Crystals of two elements: minimum direct gap and formation energy

Listed: minimum direct gap and formation energy of 13 crystals of two elements, computed with HSE06 in VASP. No calculation was needed for the mean atomic mass, which follows directly from the formula.

| crystal | structure | minimum direct gap (eV) | mean atomic mass (u) | formation energy (eV/atom) |
|---|---|---|---|---|
| BaBr2 | fluorite | 5.941 | 99.0 | -2.5172 |
| CaBr2 | fluorite | 5.095 | 66.6 | -2.1884 |
| Ga2O3 | Pbcn | 4.506 | 37.5 | -1.8995 |
| MgS | rock salt | 4.860 | 28.2 | -1.5679 |
| MgS | NiAs type | 4.678 | 28.2 | -1.5407 |
| TlCl | rock salt | 3.329 | 119.9 | -1.0587 |
| TeO2 | P2_12_12_1 | 4.576 | 53.2 | -1.0091 |
| CdBr2 | fluorite | 2.374 | 90.7 | -0.7459 |
| PbS | rock salt | 0.883 | 119.6 | -0.5514 |
| CdTe | P6_422 | 0.947 | 120.0 | -0.4712 |
| SnS2 | Fd-3m | 2.295 | 60.9 | -0.4074 |
| GeS2 | I-42d | 3.947 | 45.6 | -0.3684 |
| Sn2Te5 | C2/m | 1.110 | 125.1 | -0.0951 |

BaBr2 has the largest minimum direct gap in the table, at 5.941 eV. PbS has the smallest, at 0.883 eV. A tendency is seen: as the minimum direct gap rises, the formation energy mostly falls. Compare GeS2 (minimum direct gap 3.947 eV, formation energy -0.3684 eV/atom) with PbS (minimum direct gap 0.883 eV, formation energy -0.5514 eV/atom). GeS2 has the larger minimum direct gap, yet the higher formation energy. The tendency is also broken by MgS (NiAs type) and Ga2O3. The minimum direct gap of MgS (NiAs type) is larger than that of Ga2O3 (4.678 eV compared with 4.506 eV), yet MgS (NiAs type) shows a higher formation energy (-1.5407 eV/atom compared with -1.8995 eV/atom). The mean minimum direct gap is 2.211 eV for the 3 crystals that contain tellurium and 3.791 eV for all others.